# Overview of the calculated entropy at 298 K, minimum optical phonon frequency and c-axis thermal expansion coefficient at 300 K of crystals that contain selenium

Calculations with PET-OMAD-S in UPET 0.3.1 were carried out for 12 crystals that contain selenium. The resulting entropy at 298 K, minimum optical phonon frequency and c-axis thermal expansion coefficient at 300 K are summarized in the table. The mean atomic mass is not a result of the calculations but follows directly from the chemical formula.

```
crystal     structure  mean atomic mass (u)  entropy at 298 K (J/(K·mol of atoms))  min. optical phonon at Γ (cm⁻¹)  c-axis thermal expansion coefficient at 300 K (×10⁻⁶/K)
CdHgSeS          P3m1                 106.0                                  44.02                             26.4                                                     7.27
Zn2CdTeSe2       P3m1                  88.1                                  40.49                             33.1                                                     8.10
SnPb2Se3        P-3m1                 128.3                                  51.76                             41.6                                                    17.32
MgPb2Se3        P-3m1                 112.6                                  45.51                             41.8                                                   -69.97
Pb3TeSe2        P-3m1                 151.2                                  53.48                             41.9                                                    16.97
Ni3Pb2Se2        R-3m                 106.9                                  43.76                             45.5                                                    17.13
CdPb2Se3        P-3m1                 127.3                                  50.02                             47.2                                                    54.41
CdPb2SeS2       P-3m1                 111.7                                  45.24                             48.6                                                    75.84
CdSe        NiAs type                  95.7                                  46.46                             63.1                                                    35.14
MgCdSe2          R-3m                  73.7                                  40.08                             72.8                                                    27.31
CaSe         P6_3/mmc                  59.5                                  36.38                             82.8                                                    13.80
TiSe          WC type                  63.4                                  26.52                            277.0                                                     7.33
```

In most cases, the entropy at 298 K is higher where the mean atomic mass is higher. The tendency does not hold for Ni3Pb2Se2 and CdSe. With a mean atomic mass of 106.9 u, Ni3Pb2Se2 exceeds CdSe (95.7 u), but its entropy at 298 K, 43.76 J/(K·mol of atoms), is lower than that of CdSe, 46.46 J/(K·mol of atoms). When the table is divided into the 6 crystals that contain lead and the others, mean entropies at 298 K of 48.30 J/(K·mol of atoms) and 38.99 J/(K·mol of atoms) are found, respectively. The highest entropy at 298 K in the table is found for Pb3TeSe2 (53.48 J/(K·mol of atoms)), and the lowest entropy at 298 K for TiSe (26.52 J/(K·mol of atoms)).